Table: lattice parameter c, Fermi velocity and density of crystals of space group I4/mmm that contain gold

Calculations with optB88-vdW in CP2K gave the lattice parameter c, Fermi velocity and density listed here. The table holds 7 crystals of space group I4/mmm that contain gold.

```
crystal   c (Å)  mean Fermi velocity (×10⁵ m/s)  density (g/cm³)
AuCl     12.198                           5.575            8.833
YAu2      9.049                           6.549           12.663
Hf2Au    11.641                           4.795           14.996
NbAu2     8.841                           3.259           15.067
HfAu2     8.743                           3.111           17.008
TaAu2     8.843                           3.725           18.039
AuPt2    12.214                           3.410           19.664
```

The highest Fermi velocity in the table belongs to YAu2. The lowest belongs to HfAu2. Sort the crystals by density. The Fermi velocity then mostly falls along the list. So a higher density tends to go with a lower Fermi velocity. TaAu2 and NbAu2 are one exception. The density of TaAu2 is higher (18.039 g/cm³ against 15.067 g/cm³). But its Fermi velocity is higher (3.725 ×10⁵ m/s against 3.259 ×10⁵ m/s).